Computed outward shift of the neighbours and defect formation energy for hafnium vacancies

We calculated the outward shift of the neighbours and defect formation energy of 8 hafnium vacancies with PET-OMat-S in UPET and list the results below.

| crystal | crystal structure | defect | mean outward shift of neighbours (Å) | defect formation energy (eV) |
|---|---|---|---|---|
| Zr2HfS6 | P-3m1 | Hf vacancy, cell of 35 atoms | -0.15 | 2.801 |
| HfCoNiSi2 | I-4m2 | Hf vacancy, cell of 24 atoms | 0.00 | 3.639 |
| ZrHfW4 | F-43m | Hf vacancy, cell of 23 atoms | 0.00 | 5.355 |
| HfCo2Si2 | I4/mmm | Hf vacancy, cell of 24 atoms | 0.00 | 3.820 |
| Sr2ZrHfO6 | P4/mbm | Hf vacancy, cell of 39 atoms | 0.06 | 16.620 |
| Hf3TiC4 | Pmmm | Hf vacancy (site 2 of 2), cell of 31 atoms | 0.08 | 8.960 |
| Hf2TiCN2 | P-3m1 | Hf vacancy, cell of 23 atoms | 0.08 | 5.219 |
| ZrHfCN | P3m1 | Hf vacancy, cell of 35 atoms | 0.15 | 6.383 |

Among these crystals, the defect formation energy is highest for the Hf vacancy in Sr2ZrHfO6 (16.620 eV) and lowest for the Hf vacancy in Zr2HfS6 (2.801 eV). Ordered by outward shift of the neighbours, the crystals fall roughly into the same order of defect formation energy. The Hf vacancy in ZrHfCN is an exception: its outward shift of the neighbours is larger than that of the Hf vacancy in Sr2ZrHfO6 (0.15 Å against 0.06 Å), yet its defect formation energy is lower (6.383 eV against 16.620 eV). Energies are for neutral defects, with the pure elements as the source and sink of exchanged atoms.